The density of states near the Fermi level, mean nearest-neighbour distance, surface energy and work function of 10 films that contain silicon, calculated at the LDA level with CP2K, are listed in the table.

```
crystal          crystal structure    film  DOS within 0.2 eV of the Fermi level (states/eV per atom)  mean nearest-neighbour distance (Å)  surface energy (J/m²)  work function (eV)
SiC(10-10)               NiAs type  12.4 Å                                                      0.373                               1.9766                  3.634                6.08
ZrCo2Si2(100)               I4/mmm   3.7 Å                                                      0.888                               2.2860                  2.819                4.86
TiMoSi4(110)                  F222   6.1 Å                                                      0.600                               2.4184                  2.776                4.52
Co3Ni2Si10(100)               C2/m  10.9 Å                                                      0.374                               2.2521                  2.253                5.07
TiNiSi4(11-20)                R-3m   5.5 Å                                                      0.577                               2.3005                  1.841                4.78
TiNiSi2(100)                Pmn2_1   5.7 Å                                                      0.708                               2.3692                  1.836                4.61
CoNiSi4(101)                P4/mmm  12.3 Å                                                      0.257                               2.2689                  1.665                5.02
Si2Ge2SnC(010)                Imm2   5.8 Å                                                      0.336                               2.2027                  1.209                4.94
NiSi(001)                    P2_13   8.9 Å                                                      0.295                               2.2786                  1.157                4.89
SiGe2Pb(11-20)                P3m1   6.3 Å                                                      0.546                               2.4563                  0.902                4.94
```

Among the crystals listed, ZrCo2Si2(100) exhibits the highest density of states near the Fermi level, at 0.888 states/eV per atom, while CoNiSi4(101) exhibits the lowest, at 0.257 states/eV per atom. A higher density of states near the Fermi level is generally accompanied by a smaller work function, although the trend is not strict.

This tendency is not followed by Co3Ni2Si10(100) and NiSi(001). Although the density of states near the Fermi level of Co3Ni2Si10(100) is higher (0.374 states/eV per atom against 0.295 states/eV per atom), its work function of 5.07 eV is larger than the 4.89 eV of NiSi(001). The mean density of states near the Fermi level is 0.628 states/eV per atom for the 3 members that contain titanium and 0.438 states/eV per atom for the remainder of the set.